# Calculated maximum zone-centre phonon frequency without LO shift and linear thermal expansion coefficient at 300 K of crystals of space group P-43m

Using VASP 6.6.1 with PBEsol, the maximum zone-centre phonon frequency without LO shift and linear thermal expansion coefficient at 300 K were calculated for 8 crystals of space group P-43m, and the table below gives the values.

```
crystal   max. phonon at Γ, no LO shift (cm⁻¹)  linear thermal expansion at 300 K (×10⁻⁶/K)
AlB3N4                                    1019                                          2.6
AlB3P4                                     698                                          3.3
AlB3As4                                    633                                          4.5
Si3Sn5                                     326                                          4.8
In4As3P                                    293                                          5.0
Ge5C3                                      599                                          5.0
Ga3InAs4                                   248                                          6.1
Cu3PSe4                                    308                                          9.2
```

Where the maximum zone-centre phonon frequency without LO shift is higher, the linear thermal expansion coefficient at 300 K is mostly smaller. For Ge5C3 and Si3Sn5 the tendency does not hold. With 599 cm⁻¹, the maximum zone-centre phonon frequency without LO shift of Ge5C3 is higher than the 326 cm⁻¹ of Si3Sn5, yet its linear thermal expansion coefficient at 300 K, 5.0 ×10⁻⁶/K, is larger than 4.8 ×10⁻⁶/K. The maximum zone-centre phonon frequency without LO shift spans from 248 cm⁻¹ for Ga3InAs4 up to 1019 cm⁻¹ for AlB3N4.